We calculate the maximum gap near the Fermi level, substitution energy, change in volume per atom and distance to the site's neighbours of 14 point defects in crystals that contain phosphorus with PBE, running VASP 6.6.1, and collect the results in this table.

```
crystal      crystal structure                      defect  max. gap near the Fermi level (eV)  substitution energy (eV)  change in volume (%)  mean distance to neighbours (Å)
Al3As2P                  I-4m2  Be-doped, cell of 30 atoms                                 1.4                       1.4                -1.814                             2.29
Ga6AsP5                     R3  Al-doped, cell of 24 atoms                                 1.2                      -0.4                 0.064                             2.39
K2NaInP2                  C2/c  Pb-doped, cell of 24 atoms                                 0.4                       1.1                 1.969                             2.80
AlP                zinc blende  As-doped, cell of 32 atoms                                 1.5                       0.3                 0.743                             2.45
Ga3In3As2P4               P3m1  Se-doped, cell of 36 atoms                                 0.2                      -0.1                 0.722                             2.72
Al2Ga3As2P3                 Cm   S-doped, cell of 30 atoms                                 1.5                       0.3                -0.581                             2.47
Al5InP6                     Cm  Ga-doped, cell of 24 atoms                                 1.7                       0.5                 0.029                             2.39
GaP                zinc blende  Se-doped, cell of 32 atoms                                 1.4                       0.8                 1.867                             2.56
Al2In3P5                   R3m  Ge-doped, cell of 30 atoms                                 0.7                       1.7                 0.863                             2.56
Al4AsP3                   Amm2  Pb-doped, cell of 32 atoms                                 0.8                       2.4                 2.599                             2.71
Al4SbAsP2                P-42m  Se-doped, cell of 32 atoms                                 0.5                       0.3                 0.695                             2.59
GaAlP2                   P-4m2  In-doped, cell of 32 atoms                                 1.6                       0.9                 1.500                             2.53
Ti2AlPt2P                  R3m  Au-doped, cell of 24 atoms                                 0.7                       2.3                 1.238                             2.65
Al2AsP                    P3m1  Zn-doped, cell of 36 atoms                                 1.6                       1.3                -0.147                             2.44
```

The data show a tendency for the distance to the site's neighbours to fall as the maximum gap near the Fermi level rises, so crystals with a larger maximum gap near the Fermi level mostly show a smaller distance to the site's neighbours. In-doped GaAlP2 and Al-doped Ga6AsP5 run against this tendency: In-doped GaAlP2 has the larger maximum gap near the Fermi level (1.6 eV against 1.2 eV), yet its distance to the site's neighbours is larger (2.53 Å against 2.39 Å). At 2.80 Å, the distance to the site's neighbours of Pb-doped K2NaInP2 is the largest in the table. Be-doped Al3As2P sits at the other end with 2.29 Å.